# Fermi velocity and density of states near the Fermi level results for crystals of three elements

The following Fermi velocity and density of states near the Fermi level values were obtained from GPAW 26.7.0 calculations with LDA. The set comprised 15 crystals of three elements. The geometries used were taken from prior relaxations with r2SCAN. The mean atomic mass was not a result of the calculations. It followed from the chemical formula.

| crystal | structure | mean Fermi velocity (×10⁵ m/s) | mean atomic mass (u) | DOS within 0.2 eV of the Fermi level (states/eV per atom) |
|---|---|---|---|---|
| CdGeN2 | R-3m | 2.6 | 53.3 | 0.179 |
| ZnAgN | half-Heusler | 3.1 | 62.4 | 0.229 |
| LiInAg2 | Heusler | 12.4 | 84.4 | 0.281 |
| Al2NiCu | P4mm | 6.7 | 44.1 | 0.310 |
| YNiC2 | Amm2 | 3.5 | 42.9 | 0.328 |
| CaCdAu2 | Heusler | 9.2 | 136.6 | 0.382 |
| AlInAs2 | P-3m1 | 6.6 | 72.9 | 0.396 |
| InAu2Pd | P4/mmm | 6.7 | 153.8 | 0.453 |
| TaMoC2 | P4/mmm | 6.8 | 75.2 | 0.460 |
| ZnCuSe2 | R3m | 4.5 | 71.7 | 0.490 |
| AuHg2Bi | F-43m | 7.8 | 201.8 | 0.536 |
| WMoC2 | R-3m | 6.1 | 76.0 | 0.579 |
| AlWN2 | P3m1 | 2.4 | 59.7 | 0.670 |
| AlMoN2 | P3m1 | 2.3 | 37.7 | 0.749 |
| NiPtRu2 | Pmmm | 2.9 | 114.0 | 1.462 |

Crystals with a higher mean atomic mass generally had a higher Fermi velocity as well. NiPtRu2 and Al2NiCu went against this trend. NiPtRu2 had the higher mean atomic mass of the two (114.0 u against 44.1 u), yet its Fermi velocity was lower: 2.9 ×10⁵ m/s against 6.7 ×10⁵ m/s.

LiInAg2 came out with the highest Fermi velocity, 12.4 ×10⁵ m/s. At the other end, AlMoN2 gave 2.3 ×10⁵ m/s. The mean Fermi velocity was 2.6 ×10⁵ m/s among the 4 crystals that contain nitrogen and 6.7 ×10⁵ m/s among the rest.